Crystals that contain selenium and their calculated volume per atom and shear modulus

For 12 crystals that contain selenium, the volume per atom and shear modulus were calculated with vdW-DF-cx using SIESTA, and the results are collected in the table below.

```
crystal             volume per atom (Å³)  shear modulus (GPa)
OsSnSe (Pmn2_1)                    20.10                83.48
MgZn4Se2S3 (R3m)                   22.06                23.44
SeS (C2)                           22.54                19.28
SnSeS (P2/m)                       24.22                22.82
ZrSe2 (CdI2 type)                  24.58                29.16
Zn4TeSe3 (P-43m)                   24.78                22.70
ScCuSe2 (R-3m)                     24.88                10.83
InSe (NiAs type)                   25.80                24.74
Zn4Te3Se (P-43m)                   27.70                23.73
Pb2SeS (R-3m)                      27.93                30.44
HgSe (zinc blende)                 28.60                 6.50
PbSe (NiAs type)                   29.71                24.34
```

Among these crystals, the volume per atom is largest for PbSe (29.71 Å³) and smallest for OsSnSe (20.10 Å³). Within this table, the shear modulus and the volume per atom show no clear relation to each other. With values of 23.44 GPa and 23.73 GPa, MgZn4Se2S3 and Zn4Te3Se are nearly alike in shear modulus, whereas their volume per atom of 22.06 Å³ and 27.70 Å³ sets them clearly apart.